Results for crystals that contain barium: mean nearest-neighbour distance, net spin moment per atom and density

The calculations used r2SCAN as implemented in the unnamed code. They were carried out for 7 crystals that contain barium. The table gives the resulting mean nearest-neighbour distance, net spin moment per atom and density.

```
crystal                   mean nearest-neighbour distance (Å)  net moment per atom (μB)  density (g/cm³)
Ba2TiRuO6 (Fm-3m)                                        2.16                       0.2              6.8
BaMnF6 (R-3m)                                            1.93                       0.4              4.6
BaVO3 (cubic perovskite)                                 2.13                       0.2              6.4
Ba6Ni5O15 (R32)                                          2.03                       0.1              6.2
BaHfV2O7 (Imma)                                          1.98                       0.2              6.6
Ba2NbRuO6 (Fm-3m)                                        2.18                       0.1              7.0
Ba2TiRuO6 (P4/mmm)                                       2.14                       0.2              6.8
```

Sorted by density, the table starts with BaMnF6 at 4.6 g/cm³. It ends with Ba2NbRuO6 at 7.0 g/cm³. Where the mean nearest-neighbour distance is larger, the density is mostly higher too. BaVO3 and BaHfV2O7 go against this tendency. BaVO3 has the larger mean nearest-neighbour distance, 2.13 Å against 1.98 Å. Yet its density is lower, 6.4 g/cm³ against 6.6 g/cm³. Taken together, the 3 crystals that contain ruthenium average 6.9 g/cm³ in density. The remaining crystals average 6.0 g/cm³.